# Table of band gaps: crystals of space group Pnma

Using GPAW at the GLLB-SC level, I obtained the band gaps of 8 crystals of space group Pnma, as listed below. I did not relax the structures again, as this had been done beforehand with rev-vdW-DF2. The mean atomic mass is not a result of my calculations. It follows directly from the formula.

| crystal | band gap (eV) | mean atomic mass (u) |
|---|---|---|
| MgGeO2 | 2.418 | 32.2 |
| GeF2 | 6.546 | 36.9 |
| CdGeO2 | 2.909 | 54.3 |
| PbHClO | 5.606 | 64.9 |
| SnS | 1.358 | 75.4 |
| PbF2 | 6.981 | 81.7 |
| SnBr2 | 3.904 | 92.8 |
| SnSe | 1.131 | 98.8 |

The band gap and the mean atomic mass do not appear to be related in any clear way here.